The following table gives calculated elastic constant C13, Fermi velocity and density of states near the Fermi level for 7 crystals of two elements. The calculations used PBE+D3(BJ) and were carried out with CP2K. Mean atomic masses are included for reference. They follow from the formula of each crystal.

| crystal | C13 (GPa) | mean Fermi velocity (×10⁵ m/s) | mean atomic mass (u) | DOS within 0.2 eV of the Fermi level (states/eV per atom) |
|---|---|---|---|---|
| InPb2 (I4/mmm) | 38.8 | 12.3 | 176 | 0.54 |
| BaSi2 (P6/mmm) | 33.5 | 5.6 | 64 | 0.51 |
| InSn (NiAs type) | 38.5 | 10.3 | 117 | 0.51 |
| AuSn (NiAs type) | 60.7 | 11.4 | 158 | 0.32 |
| SrAu2 (P6/mmm) | 34.4 | 8.2 | 161 | 0.32 |
| LaC2 (I4/mmm) | 24.3 | 8.4 | 54 | 0.30 |
| Ge3Pb (P3m1) | 19.6 | 4.4 | 106 | 0.17 |

The elastic constant C13 ranges from 19.6 GPa for Ge3Pb to 60.7 GPa for AuSn. Crystals with a higher elastic constant C13 tend to have a higher Fermi velocity as well, although the relation is not strict. The tendency does not hold for BaSi2 and LaC2. Although the elastic constant C13 of BaSi2 is higher (33.5 GPa compared with 24.3 GPa), its Fermi velocity, 5.6 ×10⁵ m/s, is lower than that of LaC2, 8.4 ×10⁵ m/s.